For 18 crystals that contain tantalum, the elastic constant C33 and Young's modulus were calculated with PET-MAD-S 1.6 using UPET, and the results are given below. The mean atomic mass was not calculated with the method above. It follows from the chemical formula.

| crystal | structure | C33 (GPa) | Young's modulus (GPa) | mean atomic mass (u) |
|---|---|---|---|---|
| Hf6Ta | I4/mmm | 89.0 | 90.16 | 178.8 |
| Li2TaNbN2Cl2 | P-6m2 | 94.2 | 102.33 | 48.3 |
| TaNbS8 | P422 | 150.8 | 131.08 | 53.0 |
| ScTaP2 | P6_3/mmc | 194.9 | 194.67 | 72.0 |
| TaGe | I4_1md | 245.3 | 277.20 | 126.8 |
| TaSnC2 | P6_3mc | 249.6 | 182.94 | 80.9 |
| TaAl6W | P4/mmm | 313.5 | 221.10 | 65.8 |
| TaRuN | P4/nmm | 416.5 | 392.01 | 98.7 |
| TaNb2Si3C6 | P3m1 | 439.5 | 289.51 | 43.6 |
| Ta4CN2 | I4/mmm | 467.8 | 282.21 | 109.1 |
| TaNbB2 | P-6m2 | 526.1 | 244.70 | 73.9 |
| TiTa2N3 | I4/mmm | 534.6 | 297.35 | 75.3 |
| Ta2W2MoN5 | P3m1 | 564.3 | 315.43 | 89.6 |
| ZrTaNb4N6 | P3m1 | 564.5 | 432.12 | 60.7 |
| TaW2CN2 | P-6m2 | 619.0 | 426.54 | 98.1 |
| TiTa2Nb3N6 | P3m1 | 696.8 | 511.31 | 64.4 |
| TaNb2VN4 | P3m1 | 723.4 | 522.69 | 59.2 |
| TaV2CN2 | P3m1 | 759.8 | 536.78 | 53.8 |

Crystals with a higher elastic constant C33 mostly have a higher Young's modulus as well. TaNbB2 and TaRuN break the pattern. The elastic constant C33 is 526.1 GPa for TaNbB2 and 416.5 GPa for TaRuN, yet the Young's modulus of TaNbB2, 244.70 GPa, is lower than the 392.01 GPa of TaRuN. Grouping the crystals shows that the 10 which contain nitrogen reach a mean elastic constant C33 of 544.1 GPa, against 276.1 GPa for the others. TaV2CN2 has the highest elastic constant C33 in the table, 759.8 GPa, and Hf6Ta has the lowest, 89.0 GPa.